# Computed values of maximum atomic spin moment and degree of spin polarisation near the Fermi level for crystals of space group I-4m2

The table lists the maximum atomic spin moment and degree of spin polarisation near the Fermi level of 8 crystals of space group I-4m2, calculated with PBE in CP2K. The crystal structures were relaxed beforehand with PBEsol, a different method from the one used for these values. The mean atomic mass given in the table derives from the formula alone.

```
crystal	max. spin moment of an atom (μB)	degree of spin polarisation (%)	mean atomic mass (u)
V2GeTe4	2.62	93	98
VSbO4	1.92	69	39
BaNbMnBi2	3.71	40	141
MnMoB2	1.93	30	43
BaNbMnAs2	3.24	30	87
FeNiB2	1.20	29	34
BaNbMnSb2	3.62	28	106
BaNbMnP2	2.98	18	69
```

- The largest and smallest values of the maximum atomic spin moment are those of BaNbMnBi2 (3.71 μB) and FeNiB2 (1.20 μB).
- Where the maximum atomic spin moment is larger, the mean atomic mass is mostly higher too.
- BaNbMnAs2 departs from this tendency: its maximum atomic spin moment is larger than that of V2GeTe4 (3.24 μB against 2.62 μB), yet its mean atomic mass is lower (87 u against 98 u).